Point defects in crystals that contain oxygen and their calculated change in volume per atom and distance to the site's neighbours

For 8 point defects in crystals that contain oxygen, I computed the change in volume per atom and distance to the site's neighbours with UPET at the PET-OMat-S+D3(BJ) level, and the results are collected in the following table.

```
crystal,crystal structure,defect,change in volume (%),mean distance to neighbours (Å)
TiSi2O6,C222,16.7% N,0.93,1.6812
In2O3,R-3c,"W-doped, cell of 30 atoms",0.05,2.1368
BaZrO3,I4/mcm,8.33% N,0.88,2.1471
Mg2ZnCdO4,P4mm,"Cu-doped, cell of 32 atoms",0.81,2.1675
Bi2SeO2,I4/mmm,"N-doped, cell of 25 atoms",0.59,2.2623
Mg3ZnO4,P4/mmm,"P-doped, +1.6% biaxial strain in the (001) plane, cell of 32 atoms",2.37,2.3085
Na14Mn2O9,P-3,"H-doped, cell of 25 atoms",3.94,2.6051
La2O3,P-3m1,"Sr-doped, cell of 30 atoms",0.29,2.6178
```

The change in volume per atom does not follow the distance to the site's neighbours in any evident way here. Although the distance to the site's neighbours is almost equal for H-doped Na14Mn2O9 (2.6051 Å) and Sr-doped La2O3 (2.6178 Å), the change in volume per atom is 3.94 % for H-doped Na14Mn2O9 and 0.29 % for Sr-doped La2O3. The change in volume per atom is largest for H-doped Na14Mn2O9 and smallest for W-doped In2O3, with values of 3.94 % and 0.05 %.